### Distance to the site's neighbours and change in volume per atom of point defects in crystals that contain boron

For 7 point defects in crystals that contain boron we calculated the distance to the site's neighbours and change in volume per atom with PBEsol, using SIESTA, and collected the results in the table below.

\begin{tabular}{lrrrr}
\hline
crystal & crystal structure & defect & mean distance to neighbours (Å) & change in volume (\%) \\
\hline
CaB6 & Pm-3m & 4.17\% C & 1.670 & -1.81 \\
LaRh3B & Pm-3m & 25\% O & 2.155 & 0.64 \\
Ba2Zr6BCl17 & I4/m & Se-doped, cell of 26 atoms & 2.581 & 1.13 \\
AlBPN & Pmm2 & 25\% C & 1.662 & 1.49 \\
Al2B3PN4 & Imm2 & 6.67\% Si & 1.805 & 1.49 \\
BN & wurtzite & S-doped, cell of 36 atoms & 1.806 & 4.21 \\
Ru2B3 & P6\_3/mmc & 16.7\% Ga & 2.228 & 10.12 \\
\hline
\end{tabular}

The largest distance to the site's neighbours here is that of Se-doped Ba2Zr6BCl17, 2.581 Å, and the smallest is that of AlBPN with 25% C, 1.662 Å. Within this set, there is no clear link between change in volume per atom and distance to the site's neighbours. Of the crystals in the table, 3 contain nitrogen. Their distance to the site's neighbours averages 1.758 Å, while the other crystals average 2.159 Å.